## The minimum direct gap, electron affinity and ionisation energy of films that contain magnesium

Using VASP and the r2SCAN method, we computed the minimum direct gap, electron affinity and ionisation energy for 14 films that contain magnesium, and the table gathers them in one place. The crystal structures used here had been relaxed beforehand with a different method, PBEsol.

| crystal | crystal structure | film | minimum direct gap (eV) | electron affinity (eV) | ionisation energy (eV) |
|---|---|---|---|---|---|
| NaMgF3(100) | Pnma | 5.5 Å | 6.72 | 1.5 | 8.2 |
| MgO(110) | rock salt | 8.9 Å | 2.61 | 2.2 | 4.8 |
| Y2MgC2(11-20) | P-6m2 | 7.5 Å | 0.22 | 2.7 | 2.9 |
| MgSe(11-20) | wurtzite | 6.3 Å | 3.47 | 2.9 | 6.4 |
| Mg3Se2S(010) | Cmc2_1 | 10.8 Å | 3.39 | 3.1 | 6.5 |
| MgGeN2(100) | Pna2_1 | 13.7 Å | 1.87 | 3.2 | 5.0 |
| MgCdTeS(11-20) | R3m | 4.3 Å | 3.03 | 3.2 | 6.3 |
| Mg2Sn(110) | antifluorite | 9.5 Å | 0.58 | 3.3 | 3.8 |
| MgZnSe2(11-20) | – | 10 Å, Se at the surface | 2.89 | 3.4 | 6.3 |
| CaMgSi(010) | Pnma | 6.6 Å | 0.36 | 3.5 | 3.7 |
| MgZn3O4(11-20) | P3m1 | 4.9 Å | 2.34 | 3.7 | 6.0 |
| MgZnPI(11-20) | P3m1 | 8.5 Å | 2.14 | 3.7 | 5.8 |
| MgHgTeSe(11-20) | R3m | 6.7 Å | 1.72 | 3.9 | 5.6 |
| MgSnCS(11-20) | R3m | 3.8 Å | 1.26 | 4.2 | 5.4 |

The ionisation energy ranges from 2.9 eV for Y2MgC2(11-20) up to 8.2 eV for NaMgF3(100). Crystals with a higher ionisation energy tend to have a larger minimum direct gap as well. Compare MgHgTeSe(11-20) and MgO(110): the ionisation energy is higher for MgHgTeSe(11-20) (5.6 eV, against 4.8 eV), while the minimum direct gap is smaller (1.72 eV, against 2.61 eV).